Each of the 7 films with (11-20) faces in the table has its band gap, electron affinity and ionisation energy listed, as calculated with LDA in GPAW. Structural relaxation was done beforehand, with HSE06.

<table>
<tr><th>crystal</th><th>crystal structure</th><th>film</th><th>band gap (eV)</th><th>electron affinity (eV)</th><th>ionisation energy (eV)</th></tr>
<tr><td>RbGaSbH(11-20)</td><td>P3m1</td><td>10.9 Å</td><td>1.382</td><td>2.78</td><td>4.16</td></tr>
<tr><td>ZnAlSbTe(11-20)</td><td>R3m</td><td>8.7 Å</td><td>1.331</td><td>3.86</td><td>5.19</td></tr>
<tr><td>AlBPN(11-20)</td><td>P3m1</td><td>6.3 Å</td><td>1.859</td><td>3.59</td><td>5.45</td></tr>
<tr><td>Zn2BeTeSe2(11-20)</td><td>P3m1</td><td>9.9 Å</td><td>1.742</td><td>4.03</td><td>5.77</td></tr>
<tr><td>ZnAlPS(11-20)</td><td>R3m</td><td>13.4 Å</td><td>1.780</td><td>4.19</td><td>5.97</td></tr>
<tr><td>MgS(11-20)</td><td>wurtzite</td><td>14.1 Å</td><td>3.179</td><td>3.54</td><td>6.72</td></tr>
<tr><td>SrGeTeO6(11-20)</td><td>P312</td><td>10.2 Å</td><td>1.835</td><td>5.25</td><td>7.09</td></tr>
</table>

SrGeTeO6(11-20) tops the table in ionisation energy with 7.09 eV, while RbGaSbH(11-20) comes last with 4.16 eV. In most pairs, the crystal with the higher ionisation energy also has the larger band gap. The tendency does not hold for ZnAlPS(11-20) and AlBPN(11-20). The ionisation energy of ZnAlPS(11-20) is higher, at 5.97 eV against 5.45 eV, but its band gap is smaller: 1.780 eV against 1.859 eV.